Listed are 11 tin-doped crystals with their maximum gap near the Fermi level and distance to the site's neighbours, all calculated with PBEsol as implemented in VASP 6.6.1.

| crystal | crystal structure | defect | max. gap near the Fermi level (eV) | mean distance to neighbours (Å) |
|---|---|---|---|---|
| ScInN2 | Pmm2 | Sn-doped, cell of 24 atoms | 1.1 | 2.25 |
| Sc3In2N5 | R-3m | Sn-doped, cell of 30 atoms | 1.1 | 2.24 |
| InAlSb2 | P-4m2 | Sn-doped, cell of 32 atoms | 0.4 | 2.71 |
| AlGa3P4 | Pmm2 | Sn-doped, cell of 32 atoms | 1.5 | 2.51 |
| BP | wurtzite | Sn-doped, cell of 36 atoms | 0.5 | 2.18 |
| Al2GaSb3 | P3m1 | Sn-doped, cell of 24 atoms | 0.5 | 2.64 |
| Zr3HfO8 | Pmm2 | Sn-doped, cell of 24 atoms | 3.9 | 2.01 |
| BaTiO3 | R3m | Sn-doped, −3% biaxial strain in the (0001) plane, cell of 35 atoms | 2.1 | 2.04 |
| Si3Ge3As2P4 | – | Sn-doped, sheet, cell of 36 atoms | 0.8 | 2.71 |
| Al3Ga3As4P2 | P3m1 | Sn-doped, cell of 36 atoms | 0.8 | 2.60 |
| Al2Ga3InN6 | P3m1 | Sn-doped, cell of 36 atoms | 0.9 | 2.09 |

The maximum gap near the Fermi level of Sn-doped Zr3HfO8, 3.9 eV, is the largest maximum gap near the Fermi level listed, while that of Sn-doped InAlSb2, 0.4 eV, is the smallest maximum gap near the Fermi level. The maximum gap near the Fermi level tends to run against the distance to the site's neighbours: a larger distance to the site's neighbours usually comes with a smaller maximum gap near the Fermi level. Compare Sn-doped AlGa3P4 with Sn-doped BP: the distance to the site's neighbours is 2.51 Å against 2.18 Å, while the maximum gap near the Fermi level is 1.5 eV against 0.5 eV, so the maximum gap near the Fermi level of Sn-doped AlGa3P4 is larger despite its larger distance to the site's neighbours.